**Computed maximum zone-centre phonon frequency without LO shift, minimum optical phonon frequency, elastic constant C12 and elastic constant C44 for a set of crystals that contain gallium**

For 12 crystals that contain gallium, the maximum zone-centre phonon frequency without LO shift, minimum optical phonon frequency, elastic constant C12 and elastic constant C44 were calculated with r2SCAN+rVV10 using the unnamed plane-wave code, and the results are collected in the table below.

| crystal | structure | max. phonon at Γ, no LO shift (cm⁻¹) | min. optical phonon at Γ (cm⁻¹) | C12 (GPa) | C44 (GPa) |
|---|---|---|---|---|---|
| GaInSe2 | P6_3mc | 270.18 | 17.6 | 24.9 | 9 |
| GaIn3Se3S | P3m1 | 283.53 | 18.7 | 26.1 | 10 |
| Ga2TeSe | P6_3mc | 295.29 | 17.3 | 22.9 | 9 |
| Ga3InTeSe3 | P3m1 | 297.15 | 17.7 | 24.0 | 9 |
| AlGaSbAs | R3m | 328.10 | 58.6 | 39.3 | 34 |
| GaInS2 | P6_3mc | 329.75 | 21.6 | 29.9 | 10 |
| YGaInN3 | P3m1 | 611.83 | 77.6 | 159.6 | 84 |
| YGa2N3 | P-3m1 | 641.29 | −112.0 | 143.6 | 92 |
| AlGaPN | P3m1 | 678.42 | 116.8 | 85.0 | 54 |
| GaAlN2 | P3m1 | 723.52 | 190.2 | 139.3 | 106 |
| AlGaCu2O4 | P-3m1 | 800.77 | 62.0 | 89.6 | 36 |
| ScAlGa2O6 | P-6m2 | 846.20 | 59.4 | 250.5 | 89 |

- Crystals with a higher elastic constant C44 generally have a higher elastic constant C12 as well, although the trend is not without exceptions.
- GaAlN2 and YGaInN3 go against this tendency. GaAlN2 has the higher elastic constant C44 (106 GPa against 84 GPa), yet its elastic constant C12 is lower (139.3 GPa against 159.6 GPa).
- The 4 crystals that contain nitrogen have a mean elastic constant C44 of 84 GPa, compared with 26 GPa for the rest.

Phonon frequencies are tabulated with imaginary frequencies shown as negative values. A structure with at least one of these is not stable in this form.